# Comparing maximum zone-centre phonon frequency without LO shift and shear modulus across crystals of four elements

We used UPET with PET-MAD-S 1.6 to calculate the maximum zone-centre phonon frequency without LO shift and shear modulus of 6 crystals of four elements. The table shows what came out.

\begin{tabular}{lrr}
\hline
crystal & max. phonon at Γ, no LO shift (cm⁻¹) & shear modulus (GPa) \\
\hline
ZrTaNb2N4 (R3m) & 567 & 99.15 \\
Y3Al2InN6 (Cm) & 812 & 58.27 \\
Ba2Ti2N3F3 (Cm) & 856 & 52.24 \\
MgSn3C4N8 (R-3m) & 1922 & 23.25 \\
Li2AgHF2 (P-3m1) & 1010 & 20.31 \\
Ge2SnTe2S (Cm) & 223 & 17.97 \\
\hline
\end{tabular}

We looked for a link between the shear modulus and the maximum zone-centre phonon frequency without LO shift, but in this table there is no clear one. Of all the crystals in the table, MgSn3C4N8 has the highest maximum zone-centre phonon frequency without LO shift (1922 cm⁻¹) and Ge2SnTe2S the lowest (223 cm⁻¹).